### Computed elastic constant C11, formation energy, elastic constant C12 and elastic constant C13 for crystals that contain silver

Below are 16 crystals that contain silver with their elastic constant C11, formation energy, elastic constant C12 and elastic constant C13, each calculated with PBEsol using the unnamed code.

```json
[
  {"crystal": "Cu2AgIr", "structure": "P3m1", "C11 (GPa)": 335, "formation energy (eV/atom)": 0.18, "C12 (GPa)": 174, "C13 (GPa)": 115.5},
  {"crystal": "Cu2AgRh", "structure": "P4/mmm", "C11 (GPa)": 307, "formation energy (eV/atom)": 0.12, "C12 (GPa)": 61, "C13 (GPa)": 168.2},
  {"crystal": "Ag2AuPd", "structure": "P-6m2", "C11 (GPa)": 211, "formation energy (eV/atom)": -0.04, "C12 (GPa)": 134, "C13 (GPa)": 107.9},
  {"crystal": "Ti2CuAg", "structure": "P4mm", "C11 (GPa)": 188, "formation energy (eV/atom)": -0.10, "C12 (GPa)": 113, "C13 (GPa)": 118.2},
  {"crystal": "ZnNiAg2", "structure": "P4/mmm", "C11 (GPa)": 188, "formation energy (eV/atom)": 0.02, "C12 (GPa)": 122, "C13 (GPa)": 119.1},
  {"crystal": "Zn2CuAg", "structure": "P4/mmm", "C11 (GPa)": 140, "formation energy (eV/atom)": -0.08, "C12 (GPa)": 116, "C13 (GPa)": 120.3},
  {"crystal": "InAgS2", "structure": "R-3m", "C11 (GPa)": 132, "formation energy (eV/atom)": -0.40, "C12 (GPa)": 63, "C13 (GPa)": 62.8},
  {"crystal": "AlAg", "structure": "R-3m", "C11 (GPa)": 132, "formation energy (eV/atom)": -0.08, "C12 (GPa)": 97, "C13 (GPa)": 69.5},
  {"crystal": "Ca3Ag3AsP2", "structure": "P-62m", "C11 (GPa)": 131, "formation energy (eV/atom)": -0.82, "C12 (GPa)": 41, "C13 (GPa)": 50.6},
  {"crystal": "Al3AgAs2Se2", "structure": "P-4m2", "C11 (GPa)": 112, "formation energy (eV/atom)": -0.49, "C12 (GPa)": 33, "C13 (GPa)": 54.0},
  {"crystal": "Li2AgHF2", "structure": "P-3m1", "C11 (GPa)": 101, "formation energy (eV/atom)": -1.40, "C12 (GPa)": 36, "C13 (GPa)": 33.5},
  {"crystal": "Ba2Ag2BiP", "structure": "P-6m2", "C11 (GPa)": 100, "formation energy (eV/atom)": -0.67, "C12 (GPa)": 48, "C13 (GPa)": 25.2},
  {"crystal": "SrCd2Ag", "structure": "P4/mmm", "C11 (GPa)": 55, "formation energy (eV/atom)": -0.16, "C12 (GPa)": 40, "C13 (GPa)": 40.9},
  {"crystal": "CuAgCl2", "structure": "P3m1", "C11 (GPa)": 48, "formation energy (eV/atom)": -0.40, "C12 (GPa)": 37, "C13 (GPa)": 47.8},
  {"crystal": "Ca2AlAgTe4", "structure": "I-42m", "C11 (GPa)": 37, "formation energy (eV/atom)": -0.78, "C12 (GPa)": 33, "C13 (GPa)": 32.3},
  {"crystal": "Cs5AgTe3", "structure": "P-62m", "C11 (GPa)": 18, "formation energy (eV/atom)": -0.81, "C12 (GPa)": 15, "C13 (GPa)": -0.4}
]
```

No crystal here exceeds Cu2AgIr in formation energy (0.18 eV/atom), and none falls below Li2AgHF2 (−1.40 eV/atom). As a rule, the formation energy is higher where the elastic constant C13 is higher, with some exceptions. Against the trend, the formation energy of Zn2CuAg is lower than that of Cu2AgIr, −0.08 eV/atom against 0.18 eV/atom, although its elastic constant C13 is higher, 120.3 GPa against 115.5 GPa. A mean formation energy of −0.06 eV/atom holds for the 5 crystals that contain copper, against −0.51 eV/atom for the rest.